## Calculated elastic constant C11, Poisson's ratio and longitudinal speed of sound for crystals of two elements

This table contains calculated values of elastic constant C11, Poisson's ratio and longitudinal speed of sound for 10 crystals of two elements. The calculations used PET-OMat-S and were carried out in UPET.

```
crystal  structure  C11 (GPa)  Poisson's ratio  longitudinal speed of sound (km/s)
Hg3As2       Pn-3m         46            0.476                                2.25
CoH      rock salt        366            0.255                                6.80
TlPb          R-3m         52            0.309                                2.17
AlNi4         I4/m        272            0.314                                6.13
CoSn        P6/mmm        190            0.273                                4.82
ZrO2      P4_2/nmc        348            0.345                                6.46
FeMo2        P-3m1        317            0.361                                5.54
ZrCu     CsCl type        126            0.401                                4.44
LiAg2    CdI2 type         98            0.351                                3.35
Co3Ag     P6_3/mmc        169            0.386                                4.57
```

Elastic constant C11 ranges from 46 GPa for Hg3As2 to 366 GPa for CoH. On the whole, longitudinal speed of sound follows elastic constant C11. Entries with a higher elastic constant C11 mostly show a higher longitudinal speed of sound. The tendency does not hold for TlPb compared with Hg3As2. Although the elastic constant C11 of TlPb is higher (52 GPa against 46 GPa), its longitudinal speed of sound, 2.17 km/s, is lower than the 2.25 km/s of Hg3As2.